## Maximum zone-centre phonon frequency without LO shift and volume per atom computed for a set of crystals with the rock-salt structure

The table lists 14 crystals with the rock-salt structure with their maximum zone-centre phonon frequency without LO shift and volume per atom. We calculated these values with PET-OMat-S, using UPET.

```
crystal  max. phonon at Γ, no LO shift (cm⁻¹)  volume per atom (Å³)
InTe                                    67.06                 31.15
SnAs                                    80.29                 24.35
NaBr                                   121.74                 27.50
NdTe                                   144.43                 32.19
AgF                                    164.94                 15.81
LaSe                                   175.31                 28.43
NdSe                                   176.94                 26.74
TmP                                    213.64                 21.81
InN                                    256.81                 13.09
NdS                                    258.22                 23.79
MnS                                    258.52                 15.38
CeO                                    373.56                 15.38
TaN                                    392.17                 10.78
VC                                     562.25                  9.01
```

Crystals with a higher maximum zone-centre phonon frequency without LO shift tend to have a smaller volume per atom. The trend is not strict. LaSe and SnAs form an exception. LaSe leads in maximum zone-centre phonon frequency without LO shift, with 175.31 cm⁻¹ against 80.29 cm⁻¹. Its volume per atom is larger nonetheless, with 28.43 Å³ against 24.35 Å³. The 3 crystals that contain neodymium have a mean volume per atom of 27.57 Å³. The remaining crystals average 19.34 Å³. Consider InN and NdS. Their maximum zone-centre phonon frequencies without LO shift are close (256.81 cm⁻¹ and 258.22 cm⁻¹). Their volumes per atom are clearly different (13.09 Å³ and 23.79 Å³).